This table gives shear modulus and mean nearest-neighbour distance for 11 crystals of space group Pm-3m. The values are not measured. They were calculated with vdW-DF-cx, using SIESTA 5.4.2.

| crystal | shear modulus (GPa) | mean nearest-neighbour distance (Å) |
|---|---|---|
| Na4Br3F | 14 | 2.9045 |
| Sn | 16 | 3.0685 |
| Na3LiH4 | 22 | 2.3605 |
| S | 18 | 2.5744 |
| Na4BrF3 | 20 | 2.6097 |
| Sc3CdC | 52 | 2.4458 |
| MgSc3C | 50 | 2.4816 |
| Sr3PbO | 40 | 2.7773 |
| Li4H3I | 19 | 2.5442 |
| Li4HI3 | 16 | 2.9056 |
| Si | 30 | 2.5413 |

The highest shear modulus in the table belongs to Sc3CdC (52 GPa), and the lowest to Na4Br3F (14 GPa). In general, the mean nearest-neighbour distance is smaller where the shear modulus is higher, although there are exceptions. The tendency does not hold for Sr3PbO and Li4H3I. For Sr3PbO, the shear modulus is 40 GPa and the mean nearest-neighbour distance is 2.7773 Å. For Li4H3I, they are 19 GPa and 2.5442 Å. So Sr3PbO has the higher shear modulus but the larger mean nearest-neighbour distance.